### Distance to the site's neighbours, gap between filled and empty levels and maximum atomic spin moment of iron-doped crystals

Calculated distance to the site's neighbours, gap between filled and empty levels and maximum atomic spin moment for 10 iron-doped crystals follow. Method: r2SCAN, program: unnamed code.

```
crystal      crystal structure                      defect  mean distance to neighbours (Å)  gap between filled and empty levels (eV)  max. spin moment of an atom (μB)
MgVO3                     Cmcm  Fe-doped, cell of 40 atoms                            1.727                                       0.0                              3.69
SiSn6O8                  F-43m  Fe-doped, cell of 60 atoms                            1.886                                       0.0                              3.82
GaN                   wurtzite  Fe-doped, cell of 48 atoms                            1.967                                       1.9                              3.61
BaSnO3        cubic perovskite  Fe-doped, cell of 40 atoms                            2.000                                       0.0                              3.52
AlGa2In3N6                P3m1  Fe-doped, cell of 36 atoms                            2.012                                       0.4                              3.60
InP                zinc blende  Fe-doped, cell of 32 atoms                            2.369                                       0.6                              3.60
Al3Ga4As5P2                R3m  Fe-doped, cell of 42 atoms                            2.420                                       0.1                              3.60
BaSi2                     Pnma  Fe-doped, cell of 48 atoms                            2.436                                       0.5                              2.98
ZnHgSn2Sb4                 I-4  Fe-doped, cell of 32 atoms                            2.615                                       0.0                              3.42
CdTe                  wurtzite  Fe-doped, cell of 36 atoms                            2.667                                       0.0                              3.47
```

Crystals with a larger distance to the site's neighbours mostly have a smaller maximum atomic spin moment. The tendency does not hold for Fe-doped InP and Fe-doped BaSnO3. Despite a larger distance to the site's neighbours (2.369 Å against 2.000 Å), Fe-doped InP has a larger maximum atomic spin moment, 3.60 μB against 3.52 μB. Distance to the site's neighbours ranges from 1.727 Å for Fe-doped MgVO3 to 2.667 Å for Fe-doped CdTe.